Listed here are the maximum atomic spin moment and gap between filled and empty levels of 6 point defects in crystals that contain sulfur, each value calculated with TASK in GPAW 26.7.0. All calculations start from structures that I relaxed earlier with r2SCAN.

| crystal | crystal structure | defect | max. spin moment of an atom (μB) | gap between filled and empty levels (eV) |
|---|---|---|---|---|
| SiS2 | I-42d | Cu-doped, cell of 24 atoms | 0.183 | 0.0 |
| Zn5Cd2Se2S5 | R3m | Sb-doped, cell of 42 atoms | 0.256 | 0.0 |
| CdS | wurtzite | 25% Ti | 1.454 | 0.3 |
| ZrP2S6 | P4_2/m | Pb-doped, cell of 36 atoms | 0.272 | 0.8 |
| Cu2ZnSnS4 | I-4 | Mo-doped, cell of 40 atoms | 1.729 | 1.0 |
| ZnS | P6_3mc | Ti-doped, cell of 36 atoms | 1.409 | 1.2 |

Crystals with a larger maximum atomic spin moment mostly have a larger gap between filled and empty levels as well. The tendency does not hold for CdS with 25% Ti and Pb-doped ZrP2S6. The maximum atomic spin moment of CdS with 25% Ti is larger (1.454 μB against 0.272 μB), but its gap between filled and empty levels (0.3 eV) is smaller than that of Pb-doped ZrP2S6 (0.8 eV).